**Computed formation energy, volume per atom and density of selected crystals that contain antimony**

We calculated the formation energy, volume per atom and density of 15 crystals that contain antimony with PBE+D3(BJ) in VASP 6.6.1, and the table summarizes the results. Unlike the other columns, the mean atomic mass follows from the chemical formula and needs no calculation. Keep in mind that these calculations say nothing about whether each crystal can be made. Some of them are known only from calculations.

| crystal | structure | mean atomic mass (u) | formation energy (eV/atom) | volume per atom (Å³) | density (g/cm³) |
|---|---|---|---|---|---|
| SbI4 | Imma | 125.87 | -0.4943 | 38.414 | 5.4 |
| BiSb3Te6 | C2/m | 133.99 | -0.1527 | 31.962 | 7.0 |
| SbSeI | Pnma | 109.21 | -0.4767 | 30.710 | 5.9 |
| Bi2Sb4Te3Se6 | C2/m | 117.44 | -0.2354 | 28.593 | 6.8 |
| InBi2SbTeSe5 | Cm | 117.70 | -0.3489 | 28.239 | 6.9 |
| InSb3Te2Se4 | R3m | 105.12 | -0.2899 | 27.498 | 6.3 |
| Bi2Sb2Se5S | Pm | 108.84 | -0.3401 | 26.810 | 6.7 |
| AuBiSbCl | P3m1 | 140.79 | 0.0120 | 25.278 | 9.2 |
| BiSbAs2Cl2 | P-6m2 | 91.91 | 0.0444 | 23.537 | 6.5 |
| GeSbAsSe4 | R3m | 83.60 | -0.0618 | 22.664 | 6.1 |
| BSb2AsP2 | Cm | 65.20 | 0.1979 | 21.794 | 5.0 |
| AlGaSbN | R3m | 58.12 | -0.1092 | 17.826 | 5.4 |
| NbSbAs2F2 | P-6m2 | 67.08 | -0.7988 | 17.607 | 6.3 |
| TaSbF8 | C2/m | 45.47 | -2.6385 | 15.015 | 5.0 |
| NbSbF8 | Cmmm | 36.67 | -2.6606 | 14.542 | 4.2 |

The density ranges from 4.2 g/cm³ for NbSbF8 to 9.2 g/cm³ for AuBiSbCl. The mean atomic mass and the density tend to go together in this table: a higher mean atomic mass usually comes with a higher density. The trend does not hold for SbI4 and BiSbAs2Cl2. The mean atomic mass is 125.87 u for SbI4 and 91.91 u for BiSbAs2Cl2, while the density is 5.4 g/cm³ and 6.5 g/cm³ respectively, so the density of SbI4 is lower. Density is mean atomic mass over volume per atom. For SbI4 the mean atomic mass is higher than for BiSbAs2Cl2, but the volume per atom is larger too, 38.414 Å³ against 23.537 Å³, and this is what makes SbI4 the less dense crystal. The 6 crystals that contain bismuth have a mean density of 7.2 g/cm³, compared with 5.5 g/cm³ for the others.